### Calculated mean nearest-neighbour distance and density of crystals of space group P-3m1

We calculated the mean nearest-neighbour distance and density of 12 crystals of space group P-3m1. The method was SevenNet-0, and the runs were done in SevenNet. The mean atomic mass is not a calculated result. It follows directly from the formula.

| crystal | mean atomic mass (u) | mean nearest-neighbour distance (Å) | density (g/cm³) |
|---|---|---|---|
| SnPb2Te2Se | 144.5 | 3.17 | 7.317 |
| YbMg2Bi2 | 127.9 | 3.02 | 6.903 |
| CuIr | 127.9 | 2.61 | 15.738 |
| Sr2ZrTiS6 | 50.7 | 2.59 | 3.460 |
| In2Co3 | 81.3 | 2.50 | 8.456 |
| Zr3CN2 | 52.3 | 2.31 | 6.889 |
| Ba2CaHf3O9 | 66.3 | 2.25 | 7.589 |
| Rb2PtC2 | 78.0 | 2.18 | 4.825 |
| K2PtC2 | 59.5 | 2.12 | 4.021 |
| ZrAl4C4 | 27.5 | 2.05 | 3.805 |
| Na2PtC2 | 53.0 | 1.98 | 4.675 |
| Li2PtC2 | 46.6 | 1.86 | 5.412 |

Put the mean atomic mass next to the mean nearest-neighbour distance. Where the mean atomic mass is higher, the mean nearest-neighbour distance is mostly larger as well. Not every pair follows this. For Rb2PtC2, the mean atomic mass is 78.0 u, above the 50.7 u of Sr2ZrTiS6. But the mean nearest-neighbour distance of Rb2PtC2 is 2.18 Å, which is smaller than the 2.59 Å of Sr2ZrTiS6. One more exception involves K2PtC2 and Zr3CN2. On mean atomic mass, K2PtC2 is ahead with the higher value: 59.5 u against 52.3 u. On mean nearest-neighbour distance, though, K2PtC2 comes out smaller: 2.12 Å against 2.31 Å. SnPb2Te2Se has the largest mean nearest-neighbour distance here, 3.17 Å. Li2PtC2 has the smallest, 1.86 Å.